# Calculated values of outward shift of the neighbours, defect formation energy and maximum shift of a host atom across point defects in crystals that contain sodium

Using SevenNet-0+D3(BJ) as implemented in SevenNet, we computed the outward shift of the neighbours, defect formation energy and maximum shift of a host atom of 9 point defects in crystals that contain sodium. The table below summarizes these values.

\begin{tabular}{lrrrrr}
\hline
crystal & crystal structure & defect & mean outward shift of neighbours (Å) & defect formation energy (eV) & max. shift of a host atom (Å) \\
\hline
NaSrIn3P4 & P-43m & In vacancy, cell of 35 atoms & 0.46 & 2.129 & 1.2 \\
Na6ICl5 & Cmmm & Na vacancy (site 1 of 4), cell of 23 atoms & -0.02 & 3.119 & 0.5 \\
NaBiS2 & R-3m & S-on-Bi antisite, cell of 28 atoms & -0.05 & 2.314 & 0.4 \\
Na3Cu5O4 & Cm & Cu-on-Na antisite (10-fold site), cell of 24 atoms & -0.32 & 1.599 & 0.4 \\
NaTaN2 & R-3m & Ta vacancy, cell of 27 atoms & 0.25 & 11.661 & 0.3 \\
NaLiNb2O6 & R3 & Nb-on-Li antisite, cell of 40 atoms & -0.07 & 2.333 & 0.2 \\
K2NaAlF6 & Fm-3m & F vacancy, cell of 39 atoms & 0.13 & 4.969 & 0.2 \\
NaF & rock salt & Na vacancy, cell of 31 atoms & 0.13 & 0.043 & 0.1 \\
NaTeH6O6F & R3 & H vacancy (site 1 of 2), cell of 29 atoms & -0.03 & 3.011 & 0.1 \\
\hline
\end{tabular}

The data give no clear sign that the outward shift of the neighbours depends on the maximum shift of a host atom in this set. Averaged over the 3 crystals that contain fluorine, the maximum shift of a host atom is 0.1 Å, compared with 0.5 Å for the remaining ones.

The defects are neutral, and their energies refer to atoms exchanged with the pure elements.